The table lists 6 crystals that contain sulfur with their elastic constant C12, Young's modulus, maximum zone-centre phonon frequency without LO shift and formation energy. All values were calculated with r2SCAN in VASP.

\begin{tabular}{lrrrr}
\hline
crystal & C12 (GPa) & Young's modulus (GPa) & max. phonon at Γ, no LO shift (cm⁻¹) & formation energy (eV/atom) \\
\hline
InTlS2 (I4/mcm) & 16.25 & 37 & 337 & -0.69 \\
Mg3Se2S (I-4m2) & 29.22 & 51 & 359 & -1.53 \\
WS3 (ReO3 type) & 38.69 & 118 & 356 & -0.03 \\
AgSbS2 (R3m) & 39.21 & 29 & 318 & -0.15 \\
MgHg3Se2S2 (R3m) & 42.68 & 41 & 297 & -0.54 \\
PtS (P4\_2/mmc) & 58.28 & 99 & 473 & -0.55 \\
\hline
\end{tabular}

On the whole, a crystal with a higher Young's modulus also has a higher maximum zone-centre phonon frequency without LO shift. This is a tendency, not a law. WS3 and Mg3Se2S break the pattern. With 118 GPa against 51 GPa, WS3 has the higher Young's modulus. Its maximum zone-centre phonon frequency without LO shift of 356 cm⁻¹ is lower than the 359 cm⁻¹ of Mg3Se2S.